**Computed volume per atom, shear modulus and Debye temperature for crystals with the cubic perovskite structure**

The table collects the calculated volume per atom, shear modulus and Debye temperature of 13 crystals with the cubic perovskite structure, obtained with LAK as implemented in VASP.

| crystal | volume per atom (Å³) | shear modulus (GPa) | elastic Debye temperature (K) |
|---|---|---|---|
| KPbCl3 | 36.947 | 7.80 | 157.7 |
| SrHfSe3 | 28.676 | 31.84 | 253.8 |
| SrHfS3 | 24.764 | 42.39 | 336.2 |
| ZrSnO3 | 14.708 | 77.33 | 494.1 |
| PbZrO3 | 14.743 | 83.88 | 443.6 |
| TiGeO3 | 11.870 | 90.71 | 638.8 |
| SnPbO3 | 13.766 | 92.03 | 441.8 |
| HfPbO3 | 14.258 | 95.23 | 419.6 |
| SrZrO3 | 14.559 | 95.25 | 581.2 |
| BaSnO3 | 14.464 | 101.84 | 516.5 |
| SrHfO3 | 14.065 | 107.28 | 520.6 |
| SrTiO3 | 12.258 | 111.77 | 679.0 |
| KTaO3 | 12.924 | 132.53 | 616.9 |

Values of the volume per atom range from 11.870 Å³ for TiGeO3 to 36.947 Å³ for KPbCl3. An inverse relation between volume per atom and Debye temperature is seen: the crystals with a larger volume per atom mostly show a lower Debye temperature. Counter to the trend, SrZrO3 shows a Debye temperature of 581.2 K, which is higher than the 441.8 K found for SnPbO3, even though SrZrO3 has the larger volume per atom (14.559 Å³ against 13.766 Å³). The 10 crystals that contain oxygen have a mean volume per atom of 13.761 Å³, compared with 30.129 Å³ for the remaining crystals. In the sequence SrTiO3 12.258 Å³, SrZrO3 14.559 Å³, SrHfO3 14.065 Å³, only one element changes, moving down its group, yet the volume per atom neither increases nor decreases throughout.